Here we look at 11 fluorine-doped crystals. For each one, the change in volume per atom and distance to the site's neighbours were computed with PBE, using Quantum ESPRESSO 7.5, and the results are collected in the table.

| crystal | crystal structure | defect | change in volume (%) | mean distance to neighbours (Å) |
|---|---|---|---|---|
| MgAl2O4 | R3m | F-doped, cell of 28 atoms | 3.293 | 2.10 |
| LiO2 | Pnnm | F-doped, cell of 24 atoms | 2.539 | 1.51 |
| TiO | Pm-3m | F-doped, cell of 24 atoms | 1.696 | 2.23 |
| TaC | I4/mmm | F-doped, −2% biaxial strain in the (001) plane, cell of 32 atoms | 1.022 | 2.42 |
| LiTiO2 | P4/mmm | F-doped, cell of 32 atoms | 1.009 | 2.18 |
| Ta2O5 | Cmmm | F-doped, cell of 28 atoms | 0.946 | 2.10 |
| TiIrO4 | Cmmm | F-doped, cell of 24 atoms | 0.805 | 2.18 |
| SrTiO3 | cubic perovskite | F-doped, cell of 40 atoms | 0.593 | 2.09 |
| TaNb3C2 | P3m1 | F-doped, cell of 24 atoms | 0.580 | 2.32 |
| WO3 | ReO3 type | F-doped, cell of 32 atoms | 0.385 | 2.01 |
| BaTiO3 | Amm2 | F-doped, cell of 30 atoms | -1.739 | 2.17 |

For distance to the site's neighbours and change in volume per atom, this table shows no clear relation. A close match in distance to the site's neighbours does not mean a close match in change in volume per atom. With 2.10 Å and 2.09 Å, F-doped MgAl2O4 and F-doped SrTiO3 are nearly equal in distance to the site's neighbours, yet their change in volume per atom is 3.293 % and 0.593 %.